### Computed volume per atom, band gap and formation energy for crystals of space group P31m

This table contains the volume per atom, band gap and formation energy of 9 crystals of space group P31m. All values were obtained from calculations with PBEsol in VASP 6.6.1.

| crystal | volume per atom (Å³) | band gap (eV) | formation energy (eV/atom) |
|---|---|---|---|
| Zn6SeS5 | 19.743 | 2.0 | -0.784 |
| Mg5CdTe6 | 33.545 | 2.1 | -0.747 |
| YGa3In2N6 | 13.754 | 1.0 | -0.484 |
| Zn3Si2GeP6 | 19.207 | 0.0 | -0.157 |
| In6P5N | 23.406 | 0.0 | -0.134 |
| Ga3In2SbAs3N3 | 18.515 | 0.0 | -0.037 |
| AlMoC | 11.831 | 0.0 | -0.004 |
| Fe3Co3NiPd2 | 11.768 | 0.0 | 0.088 |
| GaSb5As2N4 | 19.852 | 0.0 | 0.348 |

The highest formation energy in the table belongs to GaSb5As2N4, at 0.348 eV/atom, while the lowest is that of Zn6SeS5, at -0.784 eV/atom. As a general tendency, rather than a rule, the crystals with a larger band gap are those with a lower formation energy. Compared with Zn6SeS5, Mg5CdTe6 has the larger band gap (2.1 eV against 2.0 eV) and nevertheless the higher formation energy (-0.747 eV/atom against -0.784 eV/atom), contrary to the tendency. As is common for PBEsol, the calculated band gaps are typically smaller than the measured values.